Density, formation energy, lattice parameter a and Fermi velocity of crystals with the half-Heusler structure

We calculated the density, formation energy, lattice parameter a and Fermi velocity of 6 crystals with the half-Heusler structure at the optB86b-vdW level with VASP 6.6.1. The values are listed in the table below.

| crystal | density (g/cm³) | formation energy (eV/atom) | a (Å) | mean Fermi velocity (×10⁵ m/s) |
|---|---|---|---|---|
| MgMnBi | 6.88 | 0.2063 | 6.528 | 2.421 |
| MgCuBi | 7.59 | -0.1310 | 6.381 | 7.956 |
| AlGaCu | 5.59 | -0.1409 | 5.753 | 11.556 |
| MgNiBi | 8.05 | -0.2232 | 6.222 | 6.623 |
| AlGaCo | 5.83 | -0.2526 | 5.619 | 5.640 |
| AlGaAu | 8.76 | -0.3170 | 6.060 | 11.221 |

MgMnBi shows the highest formation energy of all entries, 0.2063 eV/atom. At the other end of the range lies AlGaAu, with -0.3170 eV/atom. On the whole, the formation energy tends to be higher where the lattice parameter a is larger.

MgNiBi and AlGaCu provide a counterexample. The lattice parameter a of MgNiBi is larger (6.222 Å against 5.753 Å), but the formation energy of MgNiBi is lower (-0.2232 eV/atom against -0.1409 eV/atom). A mean formation energy of -0.2368 eV/atom is found for the 3 crystals that contain gallium, and a mean of -0.0493 eV/atom for all others.